**Crystals that contain gallium: effective hole mass, mean nearest-neighbour distance and band gap**

I ran AM05 calculations in SIESTA 5.4.2 on 8 crystals that contain gallium, and the table below collects their effective hole mass, mean nearest-neighbour distance and band gap.

```
crystal	structure	hole mass (mₑ)	mean nearest-neighbour distance (Å)	band gap (eV)
GaBN2	P3m1	0.7	1.66	3.40
Al2GaBN4	I-42m	0.6	1.73	2.99
ScGaO3	R3c	1.9	1.97	3.71
GaInO3	R3c	1.5	1.99	1.47
GaP	wurtzite	0.2	2.37	1.31
Al2GaInP4	P-4m2	0.3	2.40	1.57
Mg4GaInAg2S8	Amm2	1.0	2.42	1.92
AlGa3SbAs3	Cm	0.1	2.49	0.35
```

Of all entries, ScGaO3 shows the largest band gap, 3.71 eV. At the other end is AlGa3SbAs3, with 0.35 eV. Where the band gap is larger, the mean nearest-neighbour distance is usually smaller. I note an exception in Mg4GaInAg2S8 and GaInO3. The band gap is 1.92 eV for Mg4GaInAg2S8 and 1.47 eV for GaInO3, and the mean nearest-neighbour distance is 2.42 Å and 1.99 Å, so the mean nearest-neighbour distance of Mg4GaInAg2S8 is larger.

As is usual for AM05, the calculated band gaps are likely smaller than measured values.